**Surface energy and mean nearest-neighbour distance across a set of films that contain tungsten**

The table lists the surface energy and mean nearest-neighbour distance of 11 films that contain tungsten, all calculated with SevenNet-l3i5 in SevenNet 0.13.0.

```
crystal,crystal structure,film,surface energy (J/m²),mean nearest-neighbour distance (Å)
NiWO4(001),P2/c,5.0 Å,1.1,1.832
WMoSi3Ge(010),Amm2,4.6 Å,1.2,2.609
PtW(001),Pmma,5.0 Å,1.5,2.695
WSi2(110),I4/mmm,9.0 Å,1.7,2.522
WMoSi4(110),P4/mmm,6.8 Å,1.7,2.538
HfW5N6(10-10),P-31m,4.3 Å,1.9,2.111
MnCo2WP2(100),Pmn2_1,7.1 Å,2.1,2.273
W2MoSi6(100),C2/m,17.6 Å,2.4,2.540
TaW3(110),Fm-3m,6.7 Å,3.1,2.721
ReW2(001),Fmmm,13.3 Å,3.2,2.663
CrWB2(010),Amm2,7.6 Å,3.5,1.993
```

TaW3(110) has the largest mean nearest-neighbour distance in the table, 2.721 Å, while NiWO4(001) has the smallest, 1.832 Å. Knowing the surface energy here tells you little about the mean nearest-neighbour distance.